Using GPAW 26.7.0 with PBE+D3(BJ), the lattice parameter a and formation energy were calculated for 8 crystals of space group P-6m2 that contain oxygen, and the results are collected below.

| crystal | a (Å) | formation energy (eV/atom) |
|---|---|---|
| TaAlO4 | 2.9251 | -1.9719 |
| TaWO4 | 2.8937 | -2.0671 |
| NbWO4 | 2.8875 | -2.0618 |
| IrWO4 | 2.8770 | -0.7653 |
| NbVO4 | 2.8620 | -2.0764 |
| TiWO4 | 2.8475 | -2.1726 |
| WMoO4 | 2.8166 | -1.8957 |
| VWO4 | 2.7917 | -1.9540 |

Within this set, the formation energy shows no consistent dependence on the lattice parameter a. The group series VWO4 2.7917 Å, NbWO4 2.8875 Å, TaWO4 2.8937 Å shows a steady increase in lattice parameter a from each member to the next.